Comparison of crystals of the CsCl type by lattice parameters a

We calculated the lattice parameters a for 12 crystals of the CsCl type using PBE+D3(BJ) in the unnamed plane-wave code, and the results are gathered in the table. The mean atomic mass column is derived from the formula and is not a computed property.

```
crystal	a (Å)	mean atomic mass (u)
TlI	4.192	165.64
AuZn	3.140	131.18
PdIn	3.259	110.62
IrAl	2.986	109.60
ScAg	3.384	76.41
RhAl	2.969	64.95
RuAl	2.973	64.03
FeTi	2.919	51.86
CoAl	2.820	42.96
NiAl	2.857	42.84
KF	3.208	29.05
NaH	2.886	12.00
```

Of all entries, TlI has the largest lattice parameter a (4.192 Å) and CoAl has the smallest lattice parameter a (2.820 Å). Looking down the table, you will see that a higher mean atomic mass mostly comes with a larger lattice parameter a, although not in every case. Compare KF with RhAl. The lattice parameter a is 3.208 Å for KF and 2.969 Å for RhAl, so KF has the larger lattice parameter a. Even so, its mean atomic mass is lower: 29.05 u against 64.95 u.